I ran PBEsol calculations in the unnamed plane-wave code for 14 crystals of space group C2, and the table collects the resulting longitudinal speed of sound, density, transverse speed of sound and effective electron mass.

```
crystal       longitudinal speed of sound (km/s)  density (g/cm³)  transverse speed of sound (km/s)  electron mass (mₑ)
AlGaP2S8                                     4.2            2.645                               2.5                 0.7
Si3CO8                                       6.1            2.651                               4.3                 0.5
Mg2Si2As3P                                   5.6            3.310                               2.9                 0.3
Ge3SnS8                                      3.2            3.340                               1.9                 0.4
Li2Al2TeSe3                                  4.0            3.678                               2.1                 0.3
Ga3As2PO12                                   4.1            3.964                               2.4                 0.5
LaYSi2O7                                     6.6            4.386                               3.2                 0.6
AlGaP2Se8                                    3.0            4.405                               1.8                 0.6
Cd2Ge2AsP3                                   4.9            4.901                               2.7                 0.1
La2TaNbS8                                    4.8            4.939                               2.4                 0.4
ZnAg2SiSe2S2                                 4.3            5.084                               2.0                 0.1
Al2Ag2TeSe3                                  4.0            5.179                               1.9                 0.1
Zn2Cd4Te3S3                                  3.8            5.420                               1.8                 0.1
Ga2CuAgTe2S2                                 4.1            5.543                               2.0                 0.1
```

LaYSi2O7 has the highest longitudinal speed of sound here (6.6 km/s), while AlGaP2Se8 sits at the other end with 3.0 km/s. The transverse speed of sound and the longitudinal speed of sound largely move in step: the higher the one, the higher the other, as a rule. The rule does not hold for Ga3As2PO12 compared with ZnAg2SiSe2S2. Its transverse speed of sound is higher (2.4 km/s versus 2.0 km/s), but its longitudinal speed of sound is lower (4.1 km/s versus 4.3 km/s).